VASP was used with HSE06 for all entries. The table holds minimum direct gap, electron affinity and ionisation energy. It covers 11 films that contain strontium. These calculations used fixed structures. They had been relaxed earlier with PBEsol.

| crystal | crystal structure | film | minimum direct gap (eV) | electron affinity (eV) | ionisation energy (eV) |
|---|---|---|---|---|---|
| SrCl2(010) | – | 13 Å, Cl at the surface | 6.4 | 2.08 | 8.50 |
| Sr2Cl3F(010) | – | 13 Å, F at the surface | 6.3 | 1.18 | 7.50 |
| Sr2Ca2H7Cl(010) | – | 14 Å, Cl at the surface | 4.4 | 1.88 | 6.10 |
| SrPbTe2(110) | – | 9 Å, Pb at the surface | 1.4 | 4.15 | 5.36 |
| SrCeO3(11-20) | P3m1 | 5.7 Å | 3.7 | 1.41 | 5.09 |
| Sr4Ca6S5F10(11-20) | – | 10 Å, Sr at the surface | 3.6 | 1.05 | 4.62 |
| SrCd2SbAs(11-20) | – | 9 Å, As at the surface | 1.1 | 2.97 | 4.03 |
| SrCd2SbP(11-20) | – | 9 Å, P at the surface | 1.1 | 2.80 | 3.94 |
| SrO(110) | rock salt | 9.1 Å | 2.6 | 1.31 | 3.93 |
| Sr2Cd3O5(001) | – | 12 Å, Sr at the surface | 2.3 | 1.95 | 3.78 |
| SrCaPBr(110) | P4/mmm | 12.3 Å | 1.2 | 2.48 | 3.66 |

- The mean minimum direct gap is 5.7 eV for the 3 crystals that contain chlorine. It is 2.1 eV for the remaining ones.
- The ionisation energy tends to follow the minimum direct gap. Crystals whose minimum direct gap is larger mostly have an ionisation energy that is higher.
- Sr2Cd3O5(001) and SrCd2SbAs(11-20) break this trend. Sr2Cd3O5(001) has the larger minimum direct gap of the two, 2.3 eV against 1.1 eV. Yet its ionisation energy is lower: 3.78 eV against 4.03 eV.
- The same kind of exception appears with Sr4Ca6S5F10(11-20) and SrPbTe2(110). Sr4Ca6S5F10(11-20) has the larger minimum direct gap of the two. It has 3.6 eV, and SrPbTe2(110) has 1.4 eV. The ionisation energy of Sr4Ca6S5F10(11-20) is nonetheless lower. Sr4Ca6S5F10(11-20) has 4.62 eV, and SrPbTe2(110) has 5.36 eV.